The table below gives the lattice parameter a and formation energy for 6 crystals of space group Fd-3m that contain tellurium. All numbers come from r2SCAN calculations run in VASP 6.6.1.

```
crystal   a (Å)  formation energy (eV/atom)
MgHgTe2  12.107                     -0.4364
Al3Te4   11.632                     -0.3902
In3Te4   12.455                     -0.3602
Ga3Te4   11.729                     -0.2164
SnTe2    11.737                     -0.1250
GeSnTe2  12.349                     -0.1221
```

The table spans values of the lattice parameter a from 11.632 Å to 12.455 Å. The top value is found for In3Te4. The bottom value is found for Al3Te4. There is no obvious pattern linking the formation energy to the lattice parameter a in these data. The series Al3Te4 11.632 Å, Ga3Te4 11.729 Å, In3Te4 12.455 Å follows one group of the periodic table downward. The lattice parameter a becomes larger at every step.